For 10 crystals of four elements we calculated the volume per atom, Poisson's ratio, Debye temperature and longitudinal speed of sound with PET-OMat-S, using UPET. The results are collected in the table below.

```
crystal              volume per atom (Å³)  Poisson's ratio  elastic Debye temperature (K)  longitudinal speed of sound (km/s)
SnPbTeS (P4/mmm)                   30.319           0.2948                          193.3                                 3.4
AlGaBiP (Ima2)                     26.687           0.2670                          257.0                                 4.1
AlGaSbAs (Pmm2)                    26.828           0.2438                          297.1                                 4.6
LuY3Ni4Sb4 (P-43m)                 21.146           0.2339                          335.3                                 4.8
Ti4Pd3PtGe4 (P-43m)                17.700           0.3214                          341.8                                 5.2
Ni4PdPt3Si8 (Pm)                   13.764           0.3332                          370.1                                 5.3
Ta4NbCrC4 (C2/m)                   12.497           0.2693                          470.9                                 5.9
ZrHf2WC4 (C2/m)                    11.991           0.2120                          563.7                                 6.5
Ti2Ni2SiGe (R3m)                   14.792           0.2578                          517.1                                 6.7
Sc2AlInN4 (Fmmm)                   11.219           0.2436                          705.7                                 8.2
```

Crystals with a larger volume per atom generally have a lower Debye temperature. This tendency is not without exceptions. AlGaSbAs has a larger volume per atom than AlGaBiP (26.828 Å³ against 26.687 Å³), yet its Debye temperature is higher (297.1 K against 257.0 K).